Table: basal-plane product of resistivity and mean free path and linear thermal expansion coefficient at 300 K, crystals of two elements

Below are 9 crystals of two elements with their basal-plane product of resistivity and mean free path and linear thermal expansion coefficient at 300 K. All values were calculated in VASP at the PBEsol level.

```
crystal,basal-plane product of resistivity and mean free path (×10⁻¹⁶ Ω m²),linear thermal expansion at 300 K (×10⁻⁶/K)
TaMo2 (I4/mmm),8.269,4.8
Mg2Sn (P6_3/mmc),14.080,28.3
ZrAl (P4/mmm),8.435,9.2
NiSe (NiAs type),10.770,14.2
Hf2Cu (I4/mmm),14.946,8.5
HfRu (CsCl type),19.642,6.2
ScAu2 (I4/mmm),15.447,11.8
TaMo3 (P4/mmm),7.217,5.0
HfB2 (P6/mmm),20.878,4.7
```

The largest linear thermal expansion coefficient at 300 K in the table is that of Mg2Sn (28.3 ×10⁻⁶/K), the smallest that of HfB2 (4.7 ×10⁻⁶/K). Plotted against the basal-plane product of resistivity and mean free path, the linear thermal expansion coefficient at 300 K would show no clear pattern for these entries.